For 10 crystals that contain nitrogen, the density and volume per atom were calculated with PET-OMAD-S in UPET and are given in the table. Unlike the other columns, the mean atomic mass is not calculated but taken from the formula.

```
crystal,density (g/cm³),mean atomic mass (u),volume per atom (Å³)
ScGaN2 (C2),5.72,36,10.3
Al2BN3 (P6_3mc),3.29,18,9.0
ScAlIn2N4 (Pm),5.37,45,13.8
Ge2SnN4 (Pm),5.61,46,13.5
Y2Sc3N5 (Immm),5.12,38,12.4
Sc2GaInN4 (Fmmm),6.15,41,11.1
Al3InN4 (Pm),4.50,31,11.6
ZrTiN2 (P4/mmm),6.51,42,10.7
Zr2TeN (Pmm2),7.51,81,17.9
V3Al3N8 (R-3m),4.29,25,9.6
```

The volume per atom and the mean atomic mass tend to rise together across the table. An exception appears when Y2Sc3N5 is compared with ZrTiN2. With a volume per atom of 12.4 Å³ against 10.7 Å³, Y2Sc3N5 has the larger volume per atom, while its mean atomic mass (38 u) is lower than that of ZrTiN2 (42 u). Zr2TeN has the largest volume per atom in the set, 17.9 Å³, while Al2BN3 has the smallest volume per atom, 9.0 Å³.